# Calculated minimum direct gaps for crystals of three elements

The table lists the minimum direct gaps of 10 crystals of three elements, calculated with PBE in GPAW 26.7.0. The crystal structures were relaxed beforehand with r2SCAN. The mean atomic mass is obtained from the formula alone and is not an outcome of the calculations.

```
crystal  structure  mean atomic mass (u)  minimum direct gap (eV)
BPO4        P3_121                  17.6                    7.664
ZrTi3O8      P-4m2                  30.2                    2.263
HfNiO3         R3c                  57.0                    1.462
Y3CCl5       P-62m                  50.7                    1.055
LiAsSe2         Cc                  60.0                    0.846
Ti3SiC4      P-43m                  27.5                    0.662
AlIn3N4         Cm                  53.4                    0.395
Rb3AuO       Pm-3m                  93.9                    0.249
GaCuSe2      I-42d                  72.8                    0.201
TlBiSe2       R-3m                 142.8                    0.179
```

BPO4 has the largest minimum direct gap in the table (7.664 eV). The smallest minimum direct gap is found for TlBiSe2 (0.179 eV). With some exceptions, the crystals with larger minimum direct gaps are those with lower mean atomic masses. The tendency does not hold for HfNiO3 and Ti3SiC4. The minimum direct gap of HfNiO3, 1.462 eV, is larger than that of Ti3SiC4, 0.662 eV, but its mean atomic mass, 57.0 u, is higher than the 27.5 u of Ti3SiC4. Among the 4 crystals that contain oxygen, the minimum direct gap averages 2.909 eV, and among the others it averages 0.556 eV.